Crystals of space group P-6m2: calculated densities of states near the Fermi level

We calculated the densities of states near the Fermi level for 9 crystals of space group P-6m2 and collected the results in the table below. The method was RPBE, and the program was Quantum ESPRESSO. We did not relax the structures in this step. They had already been relaxed with PBEsol. The mean atomic mass in the table was not a result of the calculations. It followed directly from the chemical formula.

```json
[
  {"crystal": "Sc2MoN2O2", "mean atomic mass (u)": 35, "DOS within 0.2 eV of the Fermi level (states/eV per atom)": 0.4},
  {"crystal": "Cr4GaSiC2", "mean atomic mass (u)": 41, "DOS within 0.2 eV of the Fermi level (states/eV per atom)": 0.9},
  {"crystal": "TiNbAlC", "mean atomic mass (u)": 45, "DOS within 0.2 eV of the Fermi level (states/eV per atom)": 0.3},
  {"crystal": "Cr4GaInC2", "mean atomic mass (u)": 52, "DOS within 0.2 eV of the Fermi level (states/eV per atom)": 0.9},
  {"crystal": "TaNb4N5", "mean atomic mass (u)": 62, "DOS within 0.2 eV of the Fermi level (states/eV per atom)": 0.1},
  {"crystal": "Cr4GaTlC2", "mean atomic mass (u)": 63, "DOS within 0.2 eV of the Fermi level (states/eV per atom)": 1.0},
  {"crystal": "TaVCO", "mean atomic mass (u)": 65, "DOS within 0.2 eV of the Fermi level (states/eV per atom)": 0.7},
  {"crystal": "TaVPC", "mean atomic mass (u)": 69, "DOS within 0.2 eV of the Fermi level (states/eV per atom)": 0.6},
  {"crystal": "ZrHfN2", "mean atomic mass (u)": 74, "DOS within 0.2 eV of the Fermi level (states/eV per atom)": 0.3}
]
```

We also compared the mean atomic mass with the density of states near the Fermi level, but in this table the two showed no clear relation. The highest density of states near the Fermi level in the table belonged to Cr4GaTlC2, with 1.0 states/eV per atom, and the lowest to TaNb4N5, with 0.1 states/eV per atom.